Results for mercury-doped crystals: distance to the site's neighbours, change in volume per atom and maximum gap near the Fermi level

This table holds calculated distance to the site's neighbours, change in volume per atom and maximum gap near the Fermi level for 10 mercury-doped crystals. The calculations used r2SCAN and were run in VASP 6.6.1.

| crystal | crystal structure | defect | mean distance to neighbours (Å) | change in volume (%) | max. gap near the Fermi level (eV) |
|---|---|---|---|---|---|
| Al6SbAs5 | P3m1 | Hg-doped, cell of 48 atoms | 2.62 | 0.7 | 1.1 |
| Al3Ga2InSb6 | P3m1 | Hg-doped, cell of 36 atoms | 2.78 | 0.7 | 0.2 |
| Al2GaSb3 | P3m1 | Hg-doped, cell of 36 atoms | 2.78 | 0.8 | 0.5 |
| Al5B2P7 | Imm2 | Hg-doped, cell of 28 atoms | 2.50 | 0.9 | 0.7 |
| GaSb | zinc blende | Hg-doped, cell of 32 atoms | 2.75 | 0.9 | 0.3 |
| AlAgTe2 | I-42d | Hg-doped, cell of 32 atoms | 2.82 | 1.0 | 1.5 |
| CsAu | CsCl type | Hg-doped, cell of 32 atoms | 3.86 | 1.1 | 1.3 |
| AlIn2As3 | Imm2 | Hg-doped, cell of 30 atoms | 2.63 | 1.4 | 0.6 |
| ZnF2 | rutile | Hg-doped, cell of 48 atoms | 2.27 | 2.5 | 3.6 |
| BPO4 | I-4 | Hg-doped, cell of 48 atoms | 2.11 | 5.1 | 4.4 |

- Of all crystals listed, Hg-doped BPO4 has the largest maximum gap near the Fermi level (4.4 eV) and Hg-doped Al3Ga2InSb6 the smallest (0.2 eV).
- In most cases, the crystal with the larger maximum gap near the Fermi level also has the larger change in volume per atom.
- The tendency does not hold for Hg-doped Al6SbAs5 and Hg-doped GaSb. Here Hg-doped Al6SbAs5 has the larger maximum gap near the Fermi level, 1.1 eV against 0.3 eV, but a smaller change in volume per atom, 0.7 % against 0.9 %.
- The same happens for Hg-doped AlAgTe2 and Hg-doped AlIn2As3. Of the two, Hg-doped AlAgTe2 has the larger maximum gap near the Fermi level (1.5 eV vs. 0.6 eV). Its change in volume per atom is still smaller (1.0 % vs. 1.4 %).
- Averaged over the 6 crystals that contain aluminium, the maximum gap near the Fermi level is 0.8 eV. Over the remaining crystals it is 2.4 eV.